### A table of linear thermal expansion coefficient at 300 K, elastic constant C12, maximum zone-centre phonon frequency without LO shift and longitudinal speed of sound for crystals of space group I-4

The table below lists the linear thermal expansion coefficient at 300 K, elastic constant C12, maximum zone-centre phonon frequency without LO shift and longitudinal speed of sound of 11 crystals of space group I-4, calculated with PET-OMAD-S in UPET.

```
crystal,linear thermal expansion at 300 K (×10⁻⁶/K),C12 (GPa),"max. phonon at Γ, no LO shift (cm⁻¹)",longitudinal speed of sound (km/s)
Ga2CdTe4,9.68,18.1,216,3.02
Al2CdTe4,8.72,17.6,332,3.22
Al2CdSe4,8.15,22.6,367,3.71
Ga2HgS4,7.41,25.4,355,3.70
ZnGa2S4,7.34,31.4,359,4.75
BeSO4,7.16,-22.7,1109,5.73
BNO4,6.19,-6.6,973,9.32
BPSe4,6.19,2.0,604,3.39
BAsO4,6.06,-6.9,917,5.63
Sc2CdSe4,-4.61,17.9,286,2.76
CdSO4,-9.52,8.8,1068,2.82
```

Among these crystals, BeSO4 has the lowest elastic constant C12 (−22.7 GPa) and ZnGa2S4 the highest (31.4 GPa). Crystals with a higher elastic constant C12 mostly have a lower maximum zone-centre phonon frequency without LO shift. Not every pair follows this. For Al2CdSe4 and Al2CdTe4 the elastic constant C12 is 22.6 GPa and 17.6 GPa, and the maximum zone-centre phonon frequency without LO shift is 367 cm⁻¹ and 332 cm⁻¹, so Al2CdSe4 has the higher elastic constant C12 but the higher maximum zone-centre phonon frequency without LO shift. ZnGa2S4 is another exception: its elastic constant C12 is higher than that of Ga2CdTe4 (31.4 GPa against 18.1 GPa), yet its maximum zone-centre phonon frequency without LO shift is higher (359 cm⁻¹ against 216 cm⁻¹). Mean elastic constant C12: −6.8 GPa for the 4 crystals that contain oxygen, 19.3 GPa for all others.